Density of states near the Fermi level and substitution energy in point defects in crystals that contain silicon

This entry collects density of states near the Fermi level and substitution energy for 10 point defects in crystals that contain silicon. None of the values is measured: I calculated all of them in GPAW with r2SCAN.

<table>
<tr><th>crystal</th><th>crystal structure</th><th>defect</th><th>DOS within 0.4 eV of the Fermi level (states/eV per atom)</th><th>substitution energy (eV)</th></tr>
<tr><td>SiSnC2</td><td>R3m</td><td>Bi-doped, cell of 28 atoms</td><td>0.11</td><td>2.16</td></tr>
<tr><td>TiSi</td><td>Cmmm</td><td>Bi-doped, cell of 32 atoms</td><td>0.59</td><td>1.96</td></tr>
<tr><td>Si5C</td><td>P-6m2</td><td>Sb-doped, cell of 36 atoms</td><td>0.15</td><td>1.47</td></tr>
<tr><td>AlCo2Si2</td><td>P-3m1</td><td>Ge-doped, cell of 45 atoms</td><td>0.30</td><td>0.96</td></tr>
<tr><td>NiSi2</td><td>fluorite</td><td>In-doped, cell of 24 atoms</td><td>0.24</td><td>0.82</td></tr>
<tr><td>Si3Ge3SnC</td><td>Pmm2</td><td>Bi-doped, cell of 32 atoms</td><td>0.13</td><td>0.72</td></tr>
<tr><td>SrAlSi</td><td>P-6m2</td><td>Bi-doped, cell of 24 atoms</td><td>0.39</td><td>0.61</td></tr>
<tr><td>CaPtSi3</td><td>I4mm</td><td>Ba-doped, cell of 25 atoms</td><td>0.28</td><td>0.44</td></tr>
<tr><td>Si5Ge2Sn</td><td>P3m1</td><td>Al-doped, cell of 32 atoms</td><td>0.08</td><td>0.14</td></tr>
<tr><td>Li2Si</td><td>R-3m</td><td>As-doped, cell of 24 atoms</td><td>0.19</td><td>-1.21</td></tr>
</table>

The highest substitution energy in the table belongs to Bi-doped SiSnC2 (2.16 eV), the lowest to As-doped Li2Si (-1.21 eV). I find no clear connection between substitution energy and density of states near the Fermi level among these crystals. The 3 crystals that contain carbon have a mean substitution energy of 1.45 eV. The others average 0.53 eV.

The defect energies are for neutral defects, with atoms exchanged with the pure elements.